Band gaps of crystals that contain sulfur

We calculate the band gaps of 14 crystals that contain sulfur with G0W0@LDA, using ABINIT, and collect the results in the table below. All crystal structures are relaxed beforehand with rev-vdW-DF2. Only the mean atomic mass derives from the formula itself, not from the calculations.

```
crystal    structure  mean atomic mass (u)  band gap (eV)
GeS              R3m                  52.3            0.5
MoS2        P6_3/mmc                  53.4            1.3
MoSnS4         P-6m2                  57.1            0.4
WMoS4          P-6m2                  68.0            1.3
ZrSnSe2S2       P3m1                  72.0            0.4
CdS           P3_221                  72.2            1.7
HfSnSeS3        P3m1                  78.7            1.1
BePbSeS         P3m1                  81.8            0.9
WS2         P6_3/mmc                  82.7            1.5
PtS2       CdI2 type                  86.4            0.8
HfSnSe2S2       P3m1                  86.5            0.5
SnPbSeS         P3m1                 109.2            0.9
HgS           P3_221                 116.3            1.9
PbS        rock salt                 119.6            0.8
```

The mean atomic mass and the band gap show no clear relation in this table. Close agreement in mean atomic mass, 72.0 u for ZrSnSe2S2 and 72.2 u for CdS, comes with a clear difference in band gap, 0.4 eV and 1.7 eV.